## Surface energy, density of states near the Fermi level and band gap for a set of films that contain indium

For 17 films that contain indium, the surface energy, density of states near the Fermi level and band gap were calculated with PBEsol, using VASP, and are collected in the table that follows.

| crystal | crystal structure | film | surface energy (J/m²) | DOS within 0.2 eV of the Fermi level (states/eV per atom) | band gap (eV) |
|---|---|---|---|---|---|
| AgInTe2(11-20) | R-3m | 8.4 Å | 0.431 | 0.3 | 0.000 |
| Zr2InNi2(100) | P4/mbm | 3.6 Å | 2.059 | 1.2 | 0.000 |
| AlIn3Pt2(010) | Cmmm | 6.3 Å | 1.251 | 0.5 | 0.000 |
| ZnInNiBi(11-20) | P3m1 | 6.4 Å | 0.846 | 0.7 | 0.000 |
| ScIn3(111) | Cu3Au type | 12.9 Å | 0.708 | 0.6 | 0.000 |
| In2WMoAs2(100) | C2/m | 18.7 Å | 0.672 | 0.8 | 0.000 |
| Zr2InC(10-10) | P6_3/mmc | 14.4 Å | 2.381 | 0.5 | 0.000 |
| MgIn2Sb(010) | Cm | 10.3 Å | 0.480 | 0.4 | 0.000 |
| NbInNi2(110) | P4/mmm | 8.9 Å | 1.437 | 0.6 | 0.000 |
| InPdSn2(11-20) | P-3m1 | 8.9 Å | 0.701 | 0.5 | 0.000 |
| TiIn(110) | P4/mmm | 4.2 Å | 1.434 | 2.2 | 0.000 |
| LuYInNi2(010) | Amm2 | 5.7 Å | 1.534 | 0.8 | 0.000 |
| In4AuPdSb4(010) | C222 | 17.7 Å | 0.410 | 0.4 | 0.000 |
| LiInSn(110) | half-Heusler | 7.1 Å | 0.551 | 0.2 | 0.000 |
| In2Hg(100) | I4/mmm | 3.4 Å | 0.535 | 0.6 | 0.000 |
| InAg2IN2(100) | I-4m2 | 6.4 Å | 0.648 | 0.5 | 0.000 |
| InPb4Te5(110) | I4/mmm | 6.4 Å | 0.193 | 0.2 | 0.000 |

A higher density of states near the Fermi level is generally accompanied by a higher surface energy in this table. One exception is In2WMoAs2(100). Its density of states near the Fermi level of 0.8 states/eV per atom exceeds the 0.5 states/eV per atom of Zr2InC(10-10), while its surface energy, at 0.672 J/m², is lower than that of Zr2InC(10-10), at 2.381 J/m².